Calculated with SevenNet-l3i5+D3(BJ) in SevenNet, the formation energy and longitudinal speed of sound of 9 crystals of space group Cm are listed here.

| crystal | formation energy (eV/atom) | longitudinal speed of sound (km/s) |
|---|---|---|
| ScInO3 | −2.549 | 5.96 |
| AlInSe3 | −0.627 | 3.86 |
| AlInO3 | −2.209 | 5.87 |
| AlInS3 | −0.885 | 5.03 |
| Y2HfTiO7 | −3.442 | 5.60 |
| MgCd2HgS4 | −0.757 | 3.89 |
| AlGaIn2O6 | −1.969 | 6.22 |
| Mg5Zn3TeSeS6 | −1.127 | 5.00 |
| Mg2Zn6TeSeS6 | −0.875 | 4.79 |

The longitudinal speed of sound is highest for AlGaIn2O6 and lowest for AlInSe3. A higher formation energy tends to go with a lower longitudinal speed of sound, with some exceptions. AlGaIn2O6 and Y2HfTiO7 go against this tendency. The formation energy of AlGaIn2O6 is −1.969 eV/atom and that of Y2HfTiO7 is −3.442 eV/atom, but the longitudinal speed of sound of AlGaIn2O6, 6.22 km/s, is higher than that of Y2HfTiO7, 5.60 km/s. The 4 crystals that contain oxygen have a mean longitudinal speed of sound of 5.91 km/s, the others one of 4.51 km/s.